Calculated electron affinity, ionisation energy and band gap across films that contain tin

For 12 films that contain tin, the electron affinity, ionisation energy and band gap listed here were calculated with HSE06@PBE, using GPAW. Structural relaxation preceded these calculations and was done with r2SCAN.

```
crystal            crystal structure    film  electron affinity (eV)  ionisation energy (eV)  band gap (eV)
Cs2SnBr6(111)                  Fm-3m  18.7 Å                    4.46                    7.07          2.609
SnSeS(110)                      Imma   8.0 Å                    4.88                    6.38          1.502
ZnSnO3(0001)                     R-3  14.0 Å                    4.54                    8.17          3.632
BeCdSn2P4(100)                   I-4  11.3 Å                    3.72                    5.21          1.494
GeSnTeSe(11-20)                  R3m   6.3 Å                    4.05                    5.02          0.970
CdSnP2(110)                    I-42d   4.2 Å                    3.94                    5.97          2.030
SnO2(001)                      Fd-3m   4.5 Å                    4.78                    7.60          2.827
GeSnTe2(010)                      Cm  10.7 Å                    3.99                    4.93          0.935
MgSnAs2(110)                   I-42d  10.8 Å                    4.13                    5.53          1.400
Ge2SnTe2Se(11-20)               P3m1   6.3 Å                    4.01                    5.16          1.148
Cs2SnCl6(111)                  Fm-3m   6.0 Å                    3.43                    7.79          4.360
Ge2SnO6(001)                    C2/c   7.9 Å                    5.87                    8.54          2.667
```

Between GeSnTe2(010) and Cs2SnCl6(111) lies the full spread in band gap, from 0.935 eV to 4.360 eV. In general, a larger band gap goes together with a higher ionisation energy, though not in every case.

One exception is Cs2SnCl6(111): its band gap is larger than that of Ge2SnO6(001) (4.360 eV against 2.667 eV), yet its ionisation energy, 7.79 eV, is lower than that of Ge2SnO6(001), 8.54 eV. For the 3 crystals that contain tellurium, the band gap averages 1.018 eV, whereas the other crystals average 2.502 eV.